**Crystals that contain sulfur: phonon-limited resistivity at 300 K and mean nearest-neighbour distance**

The following table collects the phonon-limited resistivity at 300 K and mean nearest-neighbour distance for 9 crystals that contain sulfur. Every entry comes from a calculation with PBEsol in the unnamed code.

\begin{tabular}{lrrr}
\hline
crystal & structure & resistivity from phonons at 300 K (μΩ cm) & mean nearest-neighbour distance (Å) \\
\hline
NbS & WC type & 16 & 2.50 \\
ScS & NiAs type & 27 & 2.59 \\
NbS & NiAs type & 34 & 2.50 \\
Y3Sb2S & P-3m1 & 37 & 2.92 \\
Sc3Sb2S & P-3m1 & 38 & 2.76 \\
LaS & NiAs type & 41 & 2.94 \\
NiS & NiAs type & 41 & 2.34 \\
La3Sb2S & P-3m1 & 44 & 3.09 \\
LiTiS2 & P-3m1 & 77 & 2.46 \\
\hline
\end{tabular}

The phonon-limited resistivity at 300 K ranges from 16 μΩ cm for NbS (WC type) up to 77 μΩ cm for LiTiS2. The mean nearest-neighbour distance and the phonon-limited resistivity at 300 K do not seem to follow each other here in any clear way. Now follow one element down its group in the periodic table: Sc3Sb2S 38 μΩ cm, Y3Sb2S 37 μΩ cm, La3Sb2S 44 μΩ cm. The phonon-limited resistivity at 300 K does not change in one direction all the way.